## A table of density, volume per atom, minimum optical phonon frequency and maximum zone-centre phonon frequency without LO shift for crystals that contain indium

Here we summarize LDA calculations in SIESTA of the density, volume per atom, minimum optical phonon frequency and maximum zone-centre phonon frequency without LO shift for 9 crystals that contain indium.

| crystal | structure | density (g/cm³) | volume per atom (Å³) | min. optical phonon at Γ (cm⁻¹) | max. phonon at Γ, no LO shift (cm⁻¹) |
|---|---|---|---|---|---|
| Al3InAs4 | P-43m | 4.314 | 23.84 | 69.13 | 368.2 |
| In2S3 | R-3m | 5.116 | 21.15 | -67.89 | 290.9 |
| InCuPI | I2_12_12_1 | 5.409 | 25.80 | 46.73 | 376.8 |
| AlInO3 | R3m | 5.904 | 10.68 | 186.36 | 669.5 |
| InGaZnO4 | R3m | 6.509 | 11.44 | 88.41 | 653.6 |
| InB3As4 | P-43m | 5.489 | 16.90 | 90.71 | 609.2 |
| LiInS2 | P3m1 | 3.546 | 21.76 | 58.87 | 451.5 |
| Sc2InN3 | Immm | 5.978 | 11.42 | 140.90 | 561.9 |
| AlGa2InSb4 | Cm | 5.371 | 29.69 | 37.20 | 316.7 |

In this table, InGaZnO4 has the highest density, at 6.509 g/cm³, and LiInS2 the lowest, at 3.546 g/cm³. There is a tendency for the density and the maximum zone-centre phonon frequency without LO shift to rise together, so a higher density usually comes with a higher maximum zone-centre phonon frequency without LO shift. The trend does not hold for AlGa2InSb4 and LiInS2. With 5.371 g/cm³ against 3.546 g/cm³, AlGa2InSb4 has the higher density, and still its maximum zone-centre phonon frequency without LO shift, at 316.7 cm⁻¹, is lower than that of LiInS2, at 451.5 cm⁻¹. The crystals InCuPI and InB3As4 have nearly the same density, 5.409 g/cm³ and 5.489 g/cm³, but clearly different values of maximum zone-centre phonon frequency without LO shift, 376.8 cm⁻¹ and 609.2 cm⁻¹. If you see a negative phonon frequency in this table, read it as an imaginary frequency. It means the structure would not stay in this form.